## Crystals that contain cobalt and their calculated mean nearest-neighbour distance and degree of spin polarisation near the Fermi level

The mean nearest-neighbour distance and degree of spin polarisation near the Fermi level given here for 13 crystals that contain cobalt were obtained by calculation, with r2SCAN+rVV10 as the method and the unnamed code as the code. The mean atomic mass listed here is derived from the formula, not computed by the workflow.

```json
[
  {"crystal": "Al2CoAg", "structure": "P4/mmm", "mean nearest-neighbour distance (Å)": 2.54, "mean atomic mass (u)": 55, "degree of spin polarisation (%)": 19.1},
  {"crystal": "Co3W", "structure": "Cu3Au type", "mean nearest-neighbour distance (Å)": 2.51, "mean atomic mass (u)": 90, "degree of spin polarisation (%)": 32.7},
  {"crystal": "Fe4Co3Pt", "structure": "Im-3m", "mean nearest-neighbour distance (Å)": 2.51, "mean atomic mass (u)": 74, "degree of spin polarisation (%)": 62.3},
  {"crystal": "MnCo5Ni2", "structure": "I4/mmm", "mean nearest-neighbour distance (Å)": 2.49, "mean atomic mass (u)": 58, "degree of spin polarisation (%)": 51.5},
  {"crystal": "ZnCoSe2", "structure": "P-4m2", "mean nearest-neighbour distance (Å)": 2.48, "mean atomic mass (u)": 71, "degree of spin polarisation (%)": 0.8},
  {"crystal": "Fe2CoPt", "structure": "Immm", "mean nearest-neighbour distance (Å)": 2.47, "mean atomic mass (u)": 91, "degree of spin polarisation (%)": 60.3},
  {"crystal": "MnFe4Co3", "structure": "Im-3m", "mean nearest-neighbour distance (Å)": 2.46, "mean atomic mass (u)": 57, "degree of spin polarisation (%)": 21.7},
  {"crystal": "Co4W", "structure": "I4/m", "mean nearest-neighbour distance (Å)": 2.44, "mean atomic mass (u)": 84, "degree of spin polarisation (%)": 67.2},
  {"crystal": "CoCu", "structure": "CsCl type", "mean nearest-neighbour distance (Å)": 2.43, "mean atomic mass (u)": 61, "degree of spin polarisation (%)": 65.4},
  {"crystal": "V2Co4Si3Ge", "structure": "Amm2", "mean nearest-neighbour distance (Å)": 2.31, "mean atomic mass (u)": 49, "degree of spin polarisation (%)": 27.9},
  {"crystal": "La2ZrCoO6", "structure": "Fm-3m", "mean nearest-neighbour distance (Å)": 2.15, "mean atomic mass (u)": 52, "degree of spin polarisation (%)": 100.0},
  {"crystal": "ZrCoF6", "structure": "Fm-3m", "mean nearest-neighbour distance (Å)": 2.01, "mean atomic mass (u)": 33, "degree of spin polarisation (%)": 100.0},
  {"crystal": "TiCoF6", "structure": "Fm-3m", "mean nearest-neighbour distance (Å)": 1.89, "mean atomic mass (u)": 28, "degree of spin polarisation (%)": 100.0}
]
```

Across the table, crystals with a higher degree of spin polarisation near the Fermi level mostly have a smaller mean nearest-neighbour distance, although the link is not strict. Not every pair fits the tendency. The degree of spin polarisation near the Fermi level of Fe4Co3Pt (62.3 %) is higher than that of MnFe4Co3 (21.7 %), but the mean nearest-neighbour distance of Fe4Co3Pt, 2.51 Å, is larger than the 2.46 Å found for MnFe4Co3. Another case that does not follow the tendency involves Fe2CoPt and V2Co4Si3Ge. The degree of spin polarisation near the Fermi level of Fe2CoPt is higher (60.3 % against 27.9 %), but its mean nearest-neighbour distance of 2.47 Å is larger than that of V2Co4Si3Ge, which is 2.31 Å.